Below are 19 crystals that contain platinum. For each, the table gives density, mean nearest-neighbour distance and formation energy, calculated with optB88-vdW in VASP.

| crystal | structure | density (g/cm³) | mean nearest-neighbour distance (Å) | formation energy (eV/atom) |
|---|---|---|---|---|
| PdPt3Si3Ge | Pm | 11.10 | 2.454 | -0.532 |
| NiPd2PtGe4 | Pm | 9.69 | 2.475 | -0.386 |
| Pd2PtIrGe4 | Pm | 11.09 | 2.500 | -0.411 |
| MnNi6Pt | P4/mmm | 10.66 | 2.519 | -0.063 |
| LaNi4Pt | Cmmm | 10.38 | 2.543 | -0.496 |
| Al2Pt | antifluorite | 7.89 | 2.573 | -0.960 |
| Cu2PtRh | R3m | 12.94 | 2.591 | 0.002 |
| ZnGa2Pt | P-3m1 | 9.17 | 2.593 | -0.331 |
| Fe2NiPt | P2/m | 11.93 | 2.593 | -0.055 |
| Cu2PtIr | R3m | 15.47 | 2.596 | 0.037 |
| Ti2Co3PtIr2 | C2/m | 13.29 | 2.636 | -0.527 |
| HfPtSi | half-Heusler | 11.74 | 2.643 | -0.983 |
| CoNiPt2 | Pmmm | 15.66 | 2.652 | -0.092 |
| LaNi2Pt3 | Cmmm | 13.48 | 2.668 | -0.658 |
| Ta3Pt | Pm-3n | 17.54 | 2.671 | -0.402 |
| NiPdPt2 | Pmmm | 15.87 | 2.692 | -0.041 |
| LaNiPt4 | Cmmm | 14.92 | 2.697 | -0.739 |
| Pd5Pt3 | R-3m | 15.06 | 2.791 | -0.027 |
| Au5Pt3 | R-3m | 19.10 | 2.865 | 0.027 |

Crystals with a larger mean nearest-neighbour distance mostly have a higher density as well. The trend is not strict. Al2Pt goes against this. Its mean nearest-neighbour distance is larger than that of PdPt3Si3Ge, 2.573 Å against 2.454 Å. Yet its density is lower: 7.89 g/cm³ against 11.10 g/cm³. The 3 crystals that contain germanium have a mean density of 10.63 g/cm³. The others average 13.44 g/cm³.